For 11 crystals that contain bismuth we compute the band gaps with PBE in Quantum ESPRESSO 7.5. The table gives the values. The crystal structures stem from an earlier relaxation with PBE+D3(BJ). Unlike the other columns, the mean atomic mass results from the formula alone.

```
crystal             mean atomic mass (u)  band gap (eV)
In2CuBi2 (I4mm)                   142.23           0.00
BiSbTeSe2 (R3m)                   123.26           0.34
YBiTe3 (R3m)                      136.14           0.82
Bi2TeSe2 (R-3m)                   140.70           0.53
BiSbS2I2 (Pmc2_1)                 108.11           1.59
Bi4TeSe5 (C2/m)                   135.84           0.24
NbBi2SbBr2 (P-6m2)                132.07           0.00
Bi4TeSe3S2 (Cm)                   126.46           0.24
MnBi2Te2Se2 (R3m)                 126.58           0.55
AlBiO3 (P4mm)                      56.79           1.98
AuBiH4O4 (P2/m)                    47.40           2.21
```

Averaging over the 5 crystals that contain selenium, we obtain a band gap of 0.38 eV. The remaining crystals average 1.10 eV. Crystals with a higher mean atomic mass mostly have a smaller band gap. A comparison of YBiTe3 and Bi4TeSe3S2 runs against this tendency. YBiTe3 has the higher mean atomic mass of the two (136.14 u against 126.46 u), while its band gap (0.82 eV) is larger than that of Bi4TeSe3S2 (0.24 eV).

We expect the band gaps calculated with PBE to be smaller than measured values in most cases.